The 12 crystals of space group Pnma below are listed with their minimum direct gap, density and volume per atom, computed by r2SCAN+D3(BJ) in the unnamed code. The column of mean atomic mass is obtained directly from the composition.

| crystal | minimum direct gap (eV) | density (g/cm³) | mean atomic mass (u) | volume per atom (Å³) |
|---|---|---|---|---|
| H4CSN2 | 3.706 | 1.512 | 9.5 | 10.449 |
| TeH4CN2 | 3.025 | 2.621 | 21.5 | 13.593 |
| CS2 | 3.312 | 1.623 | 25.4 | 25.964 |
| LaScO3 | 4.514 | 5.835 | 46.4 | 13.197 |
| Ba2SiO4 | 5.443 | 5.514 | 52.4 | 15.777 |
| Sb2S3 | 1.623 | 4.587 | 67.9 | 24.597 |
| MoSeS | 1.499 | 5.931 | 69.0 | 19.315 |
| NaCdSb | 0.392 | 5.436 | 85.7 | 26.184 |
| Te2C | 1.165 | 4.243 | 89.1 | 34.857 |
| HgO | 1.968 | 11.064 | 108.3 | 16.254 |
| WTeSe | 1.190 | 9.259 | 130.1 | 23.340 |
| Bi2Se3 | 1.296 | 7.654 | 131.0 | 28.416 |

HgO has the highest density in the table, 11.064 g/cm³. The lowest is that of H4CSN2, 1.512 g/cm³. A higher density mostly goes with a higher mean atomic mass in these crystals. An exception is LaScO3: its density is higher than that of Te2C (5.835 g/cm³ against 4.243 g/cm³), yet its mean atomic mass is lower (46.4 u against 89.1 u). The atoms of Te2C take up more room than those of LaScO3, at 34.857 Å³ against 13.197 Å³ per atom. For this reason Te2C is the less dense of the two, even though its atoms are heavier. Crystals that contain carbon (4 in the table) average 2.500 g/cm³ in density, against 6.910 g/cm³ for the others.